Computed minimum direct gap and shortest interatomic distance for crystals that contain silicon

This report covers 8 crystals that contain silicon. Their minimum direct gap and shortest interatomic distance were obtained from PBEsol calculations carried out in the unnamed code and are given in the following table.

| crystal | structure | minimum direct gap (eV) | shortest distance (Å) |
|---|---|---|---|
| SiO2 | P3_221 | 6.0 | 1.619 |
| SiO2 | P3_121 | 6.0 | 1.620 |
| SiC | zinc blende | 4.5 | 1.887 |
| Si3N4 | P6_3/m | 4.4 | 1.733 |
| SiC | P6_3mc | 3.2 | 1.883 |
| SiS2 | Ibam | 2.9 | 2.139 |
| SiC | Pm-3n | 2.0 | 1.885 |
| Mg2Si | Fm-3m | 1.9 | 2.739 |

Where the shortest interatomic distance is larger, the minimum direct gap is usually smaller. One departure from the trend concerns SiC (zinc blende) and SiC (P6_3mc). With a shortest interatomic distance of 1.887 Å, SiC (zinc blende) lies above SiC (P6_3mc) at 1.883 Å, but its minimum direct gap, 4.5 eV, is larger than that of SiC (P6_3mc), 3.2 eV.